# Point defects in crystals that contain tellurium: maximum gap near the Fermi level and defect formation energy

For this table I ran GPAW 26.7.0 with PBE+D3(BJ) on 10 point defects in crystals that contain tellurium and took their maximum gap near the Fermi level and defect formation energy from the output.

```
crystal     crystal structure                                                                      defect  max. gap near the Fermi level (eV)  defect formation energy (eV)
BiSb3Te6                  R3m                                  Sb vacancy (site 2 of 3), cell of 29 atoms                                0.33                           1.7
GaTeCl                   Pnnm                                           Te interstitial, cell of 25 atoms                                1.37                           1.7
Mo2TeSe2S                P3m1                  Te-on-Mo antisite (next to 3 S and 3 Se), cell of 24 atoms                                0.39                           4.9
Mo2TeSeS2                P3m1  S-on-Se antisite, −3% biaxial strain in the (0001) plane, cell of 24 atoms                                0.53                          -0.5
As2Te3                   C2/m                                  Te vacancy (site 1 of 3), cell of 29 atoms                                0.26                           1.7
LaGaTe3                  P3m1                                           Te interstitial, cell of 36 atoms                                0.37                           0.7
Sb2TeSeS                  R3m                           Se-on-Sb antisite (6-fold site), cell of 35 atoms                                0.29                           1.6
W4TeSe7                    Pm                                  Se vacancy (site 4 of 7), cell of 23 atoms                                0.43                           3.4
BiSbTe3                   R3m                                                Sb vacancy, cell of 34 atoms                                0.35                           1.9
Ga8Te2Se5S                 Pm                                  Se vacancy (site 2 of 5), cell of 31 atoms                                0.22                           3.1
```

I can't find any clear relation between maximum gap near the Fermi level and defect formation energy in this table. The defect formation energy ranges from -0.5 eV for the S-on-Se antisite in Mo2TeSeS2 up to 4.9 eV for the Te-on-Mo antisite in Mo2TeSe2S. All defects here are neutral. I computed their energies with atoms exchanged with the pure elements.